The table below lists the band gaps of 8 crystals of four elements, as calculated with PBE+D3(BJ) in GPAW 26.7.0. The crystal structures had been relaxed with PBE before these calculations were performed. While the other quantities are calculated, the mean atomic mass is fixed by the chemical formula.

```json
[
  {"crystal": "NaMgBO3", "structure": "C2/c", "mean atomic mass (u)": 18, "band gap (eV)": 3.646},
  {"crystal": "MgZn2CdO4", "structure": "Cm", "mean atomic mass (u)": 41, "band gap (eV)": 0.806},
  {"crystal": "Al2GaIn2P5", "structure": "Cm", "mean atomic mass (u)": 51, "band gap (eV)": 1.469},
  {"crystal": "SrAlInS4", "structure": "Ama2", "mean atomic mass (u)": 51, "band gap (eV)": 2.721},
  {"crystal": "Cu4AgAs3S4", "structure": "Pm", "mean atomic mass (u)": 60, "band gap (eV)": 0.000},
  {"crystal": "GaInSbP", "structure": "P3m1", "mean atomic mass (u)": 84, "band gap (eV)": 0.000},
  {"crystal": "In3SbPN", "structure": "P3m1", "mean atomic mass (u)": 85, "band gap (eV)": 0.000},
  {"crystal": "Sr6BiSbN2", "structure": "Fm-3m", "mean atomic mass (u)": 88, "band gap (eV)": 0.322}
]
```

Averaged over the 3 crystals that contain antimony, the band gap is 0.107 eV. For the others it is 1.728 eV. Taken as a whole, the data suggest that a higher mean atomic mass is usually accompanied by a smaller band gap. Sr6BiSbN2 and Cu4AgAs3S4 illustrate that the relation is not strict: Sr6BiSbN2 has the higher mean atomic mass of the two (88 u against 60 u), yet the larger band gap (0.322 eV against 0.000 eV).